This table brings together 9 crystals that contain lanthanum and their density and mean nearest-neighbour distance. The numbers come from PBE calculations run in GPAW. The mean atomic mass is included for reference and follows from the formula alone.

| crystal | density (g/cm³) | mean nearest-neighbour distance (Å) | mean atomic mass (u) |
|---|---|---|---|
| LaOs2Si2 (I4/mmm) | 10.59 | 2.59 | 115.11 |
| LaYRu4Sb4 (C2/m) | 8.55 | 2.74 | 111.91 |
| LaPd2As2 (I4/mmm) | 8.35 | 2.71 | 100.32 |
| LaRu2P2 (I4/mmm) | 7.50 | 2.52 | 80.60 |
| LaGa6Pd (P4/mmm) | 7.02 | 2.66 | 82.96 |
| RbLaSn2O6 (P4/mmm) | 6.63 | 2.22 | 55.78 |
| La2MnAlO6 (P4/mmm) | 6.55 | 2.08 | 45.57 |
| KLaMgWO6 (F-43m) | 6.34 | 2.12 | 48.21 |
| RbLaAsCl (R3m) | 4.01 | 3.14 | 83.69 |

Looking down the density column, the largest value belongs to LaOs2Si2 (10.59 g/cm³) and the smallest to RbLaAsCl (4.01 g/cm³). If you sort the crystals by density, the mean atomic mass generally climbs along with it, if not at every single step. Not all crystals follow this pattern. The density is higher for RbLaSn2O6 (6.63 g/cm³) than for RbLaAsCl (4.01 g/cm³), whereas the mean atomic mass of RbLaSn2O6 (55.78 u) is lower than that of RbLaAsCl (83.69 u). For RbLaAsCl, the volume per atom is 34.7 Å³, while for RbLaSn2O6 it is 14.0 Å³. That difference explains why RbLaAsCl is less dense than RbLaSn2O6 despite its heavier atoms, since density is the mean atomic mass divided by the volume per atom. Keep in mind that these calculations say nothing about whether every crystal here can be made, and some are known only on paper.